Calculations with HSE06 in VASP 6.6.1 gave the maximum atomic spin moment and band gap of 9 crystals of three elements, which are collected in the table below. Relaxation of the crystal structures had been carried out beforehand with PBEsol.

| crystal | max. spin moment of an atom (μB) | band gap (eV) |
|---|---|---|
| TiInF4 (P-43m) | 0.906 | 0.460 |
| Co3InN (Pm-3m) | 1.112 | 0.000 |
| CsRe2O6 (Fd-3m) | 1.323 | 0.000 |
| LiCrS2 (C2/m) | 2.974 | 2.108 |
| ZnCr2Se4 (spinel) | 3.111 | 1.070 |
| Fe2P2O7 (C2/m) | 3.724 | 1.103 |
| Mn3Se2S (C2/m) | 4.400 | 2.412 |
| MnWO4 (P2/c) | 4.511 | 2.112 |
| Cs2MnF4 (I4/mmm) | 4.626 | 5.247 |

The maximum atomic spin moment of LiCrS2 was 2.974 μB and that of MnWO4 was 4.511 μB, a clear difference, while their band gap was nearly equal at 2.108 eV and 2.112 eV. On the whole, where the band gap was larger, the maximum atomic spin moment was larger too. One exception was TiInF4, whose band gap of 0.460 eV was larger than the 0.000 eV of CsRe2O6, while its maximum atomic spin moment, 0.906 μB, was smaller than that of CsRe2O6, 1.323 μB. Splitting the table gave a mean band gap of 3.257 eV for the 3 crystals that contain manganese and of 0.790 eV for the others.